This table gathers the density of states near the Fermi level, degree of spin polarisation near the Fermi level and maximum atomic spin moment of 7 crystals that contain antimony, all computed at the PBEsol level with VASP.

\begin{tabular}{lrrrr}
\hline
crystal & structure & DOS within 0.2 eV of the Fermi level (states/eV per atom) & degree of spin polarisation (\%) & max. spin moment of an atom (μB) \\
\hline
CrNiSb & P-62m & 0.45 & 11.05 & 3.077 \\
Fe3WSb4 & P2/m & 0.80 & 47.92 & 1.919 \\
Sr2VSbO6 & P4/mmm & 0.24 & 69.81 & 1.398 \\
LaSmSb2Te2 & P4mm & 1.48 & 84.74 & 5.319 \\
TmNiSb & half-Heusler & 3.19 & 89.02 & 1.495 \\
Na2NdBiSb & P4/nmm & 1.13 & 91.10 & 3.317 \\
EuCuSb & P6\_3/mmc & 1.63 & 97.30 & 6.563 \\
\hline
\end{tabular}

The density of states near the Fermi level ranges from 0.24 states/eV per atom for Sr2VSbO6 to 3.19 states/eV per atom for TmNiSb. Crystals with a higher degree of spin polarisation near the Fermi level tend, on the whole, to have a higher density of states near the Fermi level as well. The tendency does not hold everywhere. For Sr2VSbO6, the degree of spin polarisation near the Fermi level is 69.81 %, above the 11.05 % of CrNiSb, but the density of states near the Fermi level of Sr2VSbO6, 0.24 states/eV per atom, is lower than that of CrNiSb, 0.45 states/eV per atom.